### Values of distance to the site's neighbours and change in volume per atom in point defects in crystals that contain sulfur

This entry gives the calculated distance to the site's neighbours and change in volume per atom for 14 point defects in crystals that contain sulfur, obtained with PET-OMAD-S+D3(BJ) in UPET.

| crystal | crystal structure | defect | mean distance to neighbours (Å) | change in volume (%) |
|---|---|---|---|---|
| Hg4Te3S | P-43m | P-doped, cell of 32 atoms | 2.429 | -2.32 |
| CdHgS2 | Pna2_1 | Zn-doped, cell of 32 atoms | 2.321 | -1.74 |
| Cd2Hg4Te3S3 | P3m1 | 8.33% Ga | 2.341 | -0.90 |
| Sb2Te2S | P3m1 | P-doped, cell of 45 atoms | 2.683 | -0.73 |
| MoS2 | P6_3/mmc | 12.5% Nb, +1% biaxial strain in the (0001) plane | 2.424 | -0.15 |
| KAg2PS4 | I-42m | 25% Mg | 2.464 | -0.08 |
| La2PbS4 | I-42d | Au-doped, cell of 28 atoms | 2.985 | -0.04 |
| La4Se3S3 | Pmc2_1 | 8.33% Cl | 2.985 | -0.02 |
| WMoS4 | P-6m2 | 11.1% Sc, −0.5% biaxial strain in the (0001) plane | 2.459 | 0.01 |
| GaS | R-3m | As-doped, +2.4% biaxial strain in the (0001) plane, cell of 64 atoms | 2.415 | 0.03 |
| MgZn5Te3S3 | P3m1 | P-doped, cell of 36 atoms | 2.314 | 0.10 |
| Zn2SeS | R3m | Al-doped, cell of 28 atoms | 2.319 | 0.58 |
| WMo3S8 | Pmm2 | I-doped, cell of 24 atoms | 2.708 | 3.66 |
| Bi2S2O | P4/nmm | 25% Te | 3.015 | 8.90 |

The table places Bi2S2O with 25% Te at the top in distance to the site's neighbours with 3.015 Å and P-doped MgZn5Te3S3 at the bottom with 2.314 Å. In these crystals, the change in volume per atom does not follow the distance to the site's neighbours in any clear way. The 3 crystals that contain mercury have a mean distance to the site's neighbours of 2.364 Å, the others a mean of 2.616 Å.